Calculations with r2SCAN in VASP give the minimum direct gaps listed below for 15 crystals of space group R3m that contain phosphorus. Before these calculations, the structures were relaxed with PBE. The column of mean atomic mass requires no calculation, as it is determined by the formula.

| crystal | mean atomic mass (u) | minimum direct gap (eV) |
|---|---|---|
| Al3InAs3P | 56.44 | 1.43 |
| Al4AsP2N | 32.35 | 0.18 |
| Ga7As3P4 | 59.77 | 1.26 |
| AlGa2B2P5 | 34.29 | 0.95 |
| GaBPN | 31.38 | 0.93 |
| AlSb4P5 | 66.89 | 0.75 |
| Al4InAs2P3 | 46.55 | 2.20 |
| CaMgPI | 55.56 | 2.78 |
| Al3Ga2As3P2 | 50.71 | 1.43 |
| Al2Ga3As4P | 59.38 | 1.15 |
| Al4SbP3 | 40.33 | 1.03 |
| Al2Ga3P5 | 41.80 | 2.17 |
| Al3In2As3P2 | 59.73 | 1.25 |
| InBPN | 42.65 | 0.22 |
| GaIn3P4 | 67.26 | 0.76 |

The largest minimum direct gap in the table belongs to CaMgPI, at 2.78 eV, and the smallest to Al4AsP2N, at 0.18 eV. In this set of crystals, the minimum direct gap does not follow the mean atomic mass in any recognizable way.